### Results for crystals of four elements: elastic constant C13, elastic constant C12, shear modulus and elastic constant C11

The table lists elastic constant C13, elastic constant C12, shear modulus and elastic constant C11 for 10 crystals of four elements. All values were calculated with PBEsol in the unnamed plane-wave code.

| crystal | structure | C13 (GPa) | C12 (GPa) | shear modulus (GPa) | C11 (GPa) |
|---|---|---|---|---|---|
| AlAgHg2Se4 | I-42m | 49.55 | 50 | 16.11 | 70.44 |
| Mg2Zn3SeS4 | R3m | 42.84 | 52 | 24.60 | 102.56 |
| La4FeRu3Si4 | I-42m | 38.12 | 33 | 41.63 | 231.58 |
| Y2GaInO6 | P-6m2 | 126.98 | 126 | 64.42 | 242.67 |
| Zr2TaWN2 | P4mm | 75.38 | 237 | 67.17 | 319.11 |
| Ba2GaSbO6 | P4/mmm | 87.77 | 91 | 95.72 | 282.71 |
| Ti2Mo2CN | I-4m2 | 132.36 | 144 | 96.57 | 458.79 |
| ZrTiCo2P2 | P-4m2 | 122.28 | 123 | 98.99 | 325.67 |
| Ba2MnFeO6 | P4/mmm | 109.57 | 106 | 101.99 | 263.13 |
| Hf2TiTaN4 | I-4m2 | 116.55 | 118 | 170.86 | 675.74 |

Of these crystals, Zr2TaWN2 has the highest elastic constant C12, at 237 GPa. La4FeRu3Si4 has the lowest elastic constant C12, at 33 GPa. Where the elastic constant C13 is higher, the elastic constant C12 is mostly higher as well. Not every pair fits. For ZrTiCo2P2 the elastic constant C13 is 122.28 GPa, for Zr2TaWN2 it is 75.38 GPa, so ZrTiCo2P2 has the higher elastic constant C13. Its elastic constant C12, 123 GPa, is still lower than that of Zr2TaWN2, 237 GPa.